**Table of change in volume per atom and substitution energy for point defects in crystals that contain phosphorus**

The following change in volume per atom and substitution energy of 11 point defects in crystals that contain phosphorus come from calculations I ran in VASP 6.6.1 with PBE.

```
crystal     crystal structure                                                              defect  change in volume (%)  substitution energy (eV)
Al3B2As3P2                R3m                                          Si-doped, cell of 30 atoms                  0.45                     2.181
Ca3Ag3BiP2                P-6                                          Si-doped, cell of 27 atoms                  0.63                     1.489
GaAlP2                  P-4m2                                          Zn-doped, cell of 32 atoms                 -0.19                     1.410
In2AsP                    R3m  Cd-doped, +3% biaxial strain in the (0001) plane, cell of 28 atoms                  0.18                     0.918
Mg4P2Se                P4/mmm                                          Sb-doped, cell of 28 atoms                  1.19                     0.854
GaP               zinc blende                                          Se-doped, cell of 32 atoms                  1.87                     0.839
AlGaPN                   Pmm2                                          Zn-doped, cell of 32 atoms                 -0.21                     0.564
Al2B3P5                   R3m                                          Zn-doped, cell of 30 atoms                 -1.14                     0.551
InBP2                     R3m                                          Se-doped, cell of 28 atoms                  0.41                     0.396
Al4SbAsP2                 R3m                                          Te-doped, cell of 32 atoms                 -0.31                     0.064
Al5GaP3N3                  Cm                                          Sc-doped, cell of 36 atoms                  1.53                    -1.050
```

The change in volume per atom is largest for Se-doped GaP and smallest for Zn-doped Al2B3P5. Sorting by change in volume per atom does not bring the substitution energy into any clear order. The 6 crystals that contain aluminium have a mean change in volume per atom of 0.02 %, against 0.86 % for the others.

Each defect is neutral, and its energy assumes that atoms are exchanged with the pure elements.